### Computed maximum gap near the Fermi level, maximum shift of a host atom, outward shift of the neighbours and defect formation energy for point defects in crystals that contain phosphorus

We calculate the maximum gap near the Fermi level, maximum shift of a host atom, outward shift of the neighbours and defect formation energy of 9 point defects in crystals that contain phosphorus with PBE, using GPAW, and collect the results in the table below.

| crystal | crystal structure | defect | max. gap near the Fermi level (eV) | max. shift of a host atom (Å) | mean outward shift of neighbours (Å) | defect formation energy (eV) |
|---|---|---|---|---|---|---|
| AlBP2 | Pm | P vacancy (site 4 of 6), cell of 23 atoms | 0.75 | 1.0 | 0.3 | 2.7 |
| LiP5 | Pna2_1 | P vacancy (site 5 of 5), cell of 23 atoms | 0.27 | 0.4 | 0.1 | 0.9 |
| CsP4F13 | I-4 | F vacancy (site 3 of 4), cell of 35 atoms | 3.47 | 0.4 | 0.0 | 4.5 |
| B2PN | P3m1 | P-on-N antisite, cell of 36 atoms | 0.42 | 0.3 | 0.2 | 0.1 |
| Al4AsP3 | Cm | As-on-Al antisite (site 1 of 4), cell of 48 atoms | 0.65 | 0.2 | 0.1 | 2.5 |
| Ca3PI3 | Pm-3m | I vacancy, cell of 27 atoms | 0.72 | 0.1 | -0.1 | 3.3 |
| Al2AsP | P3m1 | As-on-Al antisite (next to 1 As and 3 P), cell of 32 atoms | 0.44 | 0.1 | 0.1 | 2.3 |
| B6P | R-3m | B vacancy (next to 5 B and 1 P), cell of 27 atoms | 0.68 | 0.1 | 0.0 | 4.5 |
| BP | – | P vacancy, sheet, cell of 31 atoms | 0.77 | 0.1 | -0.1 | 6.6 |

Crystals with a higher defect formation energy tend to have a larger maximum gap near the Fermi level as well, although the trend is not strict. The tendency does not hold for the B vacancy in B6P and the P vacancy in AlBP2. With a defect formation energy of 4.5 eV, the B vacancy in B6P exceeds the P vacancy in AlBP2 (2.7 eV) in this respect, but its maximum gap near the Fermi level of 0.68 eV is smaller than that of the P vacancy in AlBP2, which is 0.75 eV. With 6.6 eV, the P vacancy in BP tops the table in defect formation energy, and the P-on-N antisite in B2PN comes last with 0.1 eV. Each defect is neutral, and its energy refers to exchange of atoms with the pure elements.